The following table holds results for 16 crystals of space group Fm-3m, namely their mean nearest-neighbour distance, density and formation energy. These were computed with r2SCAN in the unnamed code. The mean atomic mass follows from the formula of each crystal, so it is known before any calculation is run.

```
crystal,mean atomic mass (u),mean nearest-neighbour distance (Å),density (g/cm³),formation energy (eV/atom)
AuPt7,195.32,2.80,20.89,0.03
InPt7,185.05,2.81,19.56,-0.22
TiTa3,147.68,2.85,13.81,0.06
Hf3Sn,163.55,3.03,12.73,-0.03
NbMo3,95.19,2.76,9.80,-0.09
SrTa2PbO6,75.27,2.19,9.46,-2.67
AlAg3,87.65,2.79,8.72,-0.01
Ba2TlRuO6,67.61,2.18,7.75,-1.91
Zr3Sn,98.10,3.06,7.36,-0.23
TiZn3,61.00,2.65,7.04,-0.11
Ba2ZnMoO6,53.20,2.13,6.62,-2.59
ZrHfZn2O6,49.65,2.20,6.14,-2.10
Sr2MgReSe6,85.96,2.70,5.59,-0.95
KBaTi2O6,36.82,2.15,4.91,-2.94
Cs2SnF6,55.39,2.26,4.30,-3.00
CaTiF6,25.24,1.92,2.40,-3.92
```

Of the crystals in the table, TiTa3 has the highest formation energy, at 0.06 eV/atom, and CaTiF6 has the lowest, at -3.92 eV/atom. As a general tendency, the mean atomic mass and the formation energy rise together: crystals whose mean atomic mass is higher usually have a higher formation energy. AlAg3 and InPt7 are one counterexample. The mean atomic mass of InPt7 (185.05 u) is higher than that of AlAg3 (87.65 u), but the formation energy of InPt7 (-0.22 eV/atom) is lower than that of AlAg3 (-0.01 eV/atom). Sr2MgReSe6 and TiZn3 also depart from the tendency: the mean atomic mass is higher for Sr2MgReSe6 (85.96 u) than for TiZn3 (61.00 u), whereas the formation energy is lower for Sr2MgReSe6 (-0.95 eV/atom) than for TiZn3 (-0.11 eV/atom). The 5 crystals that contain oxygen have a mean formation energy of -2.44 eV/atom, against -0.77 eV/atom for the rest.